**Crystals of space group P3m1: calculated mean nearest-neighbour distance and c-axis Drude plasma energy**

This table summarises the mean nearest-neighbour distance and c-axis Drude plasma energy of 8 crystals of space group P3m1. Each value comes from a PBEsol calculation run in VASP.

| crystal | mean nearest-neighbour distance (Å) | c-axis Drude plasma energy (eV) |
|---|---|---|
| Ge5C | 2.22 | 0.737 |
| TiNbCN | 2.19 | 3.076 |
| Hf2TiC2N | 2.22 | 4.222 |
| PdTeSe | 2.60 | 4.805 |
| NiPtSi3 | 2.34 | 5.997 |
| NiPdPt | 2.57 | 6.139 |
| InAu2Pd | 2.76 | 6.457 |
| AlAg | 2.72 | 6.477 |

The c-axis Drude plasma energy and the mean nearest-neighbour distance broadly move together: crystals with a higher c-axis Drude plasma energy mostly show a larger mean nearest-neighbour distance. For TiNbCN and Ge5C the pattern is reversed: TiNbCN has the higher c-axis Drude plasma energy (3.076 eV vs 0.737 eV) but the smaller mean nearest-neighbour distance (2.19 Å vs 2.22 Å). For the 3 entries that contain carbon, the mean c-axis Drude plasma energy comes to 2.678 eV. For all other entries it is 5.975 eV. The highest c-axis Drude plasma energy in the table belongs to AlAg, at 6.477 eV, and the lowest to Ge5C, at 0.737 eV.